Computed electronic permittivity, formation energy and band gap for crystals that contain lithium

Using the unnamed code, I obtained the electronic permittivity, formation energy and band gap of 17 crystals that contain lithium at the PBEsol level. These calculated values are listed in the table.

\begin{tabular}{lrrrr}
\hline
crystal & structure & electronic relative permittivity & formation energy (eV/atom) & band gap (eV) \\
\hline
Na5LiC6 & Imm2 & 2.744 & 0.27 & 3.31 \\
NaLiH4N2 & Fdd2 & 2.803 & -0.46 & 2.17 \\
LiAl2AgTe4 & I-4 & 7.566 & -0.48 & 1.80 \\
LiAgB2S4 & I-4 & 6.830 & -0.58 & 1.87 \\
Li3BiTe3 & R3c & 8.977 & -0.65 & 1.41 \\
Li2CuPS4 & I-4 & 5.874 & -0.76 & 2.06 \\
LiAlCd2Se4 & I-42m & 6.173 & -0.81 & 1.63 \\
Li2CdSnS4 & Pmn2\_1 & 5.149 & -0.88 & 1.92 \\
LiGaSeS & I2\_12\_12\_1 & 5.550 & -0.97 & 2.54 \\
Li2AlInSeS3 & P1 & 5.008 & -1.08 & 2.63 \\
LiBiO3 & R-3 & 5.014 & -1.24 & 1.28 \\
KLi7O4 & P-43m & 3.148 & -1.56 & 3.96 \\
LiScS2 & R-3m & 7.200 & -1.85 & 1.33 \\
Li3SbO4 & I4/mmm & 4.112 & -1.85 & 1.96 \\
LiNbO3 & R-3 & 4.489 & -2.61 & 3.97 \\
KLiTa2O6 & Fm-3m & 5.343 & -2.67 & 2.23 \\
NaLi2F3 & Immm & 2.007 & -2.83 & 7.47 \\
\hline
\end{tabular}

The calculated electronic permittivity is lowest for NaLi2F3, with 2.007, and highest for Li3BiTe3, with 8.977. The band gap and the electronic permittivity broadly run against each other in this table. A larger band gap usually comes with a lower electronic permittivity. I find a departure from this tendency in LiAgB2S4 and LiBiO3. The band gap is 1.87 eV for LiAgB2S4 and 1.28 eV for LiBiO3, so it is larger for LiAgB2S4, yet the electronic permittivity of LiAgB2S4, 6.830, is higher than the 5.014 of LiBiO3. Splitting the table, the 3 crystals that contain sodium average 2.518 in electronic permittivity, while the others average 5.745.

The band gaps reported here were obtained with PBEsol, which usually underestimates band gaps compared with experiment.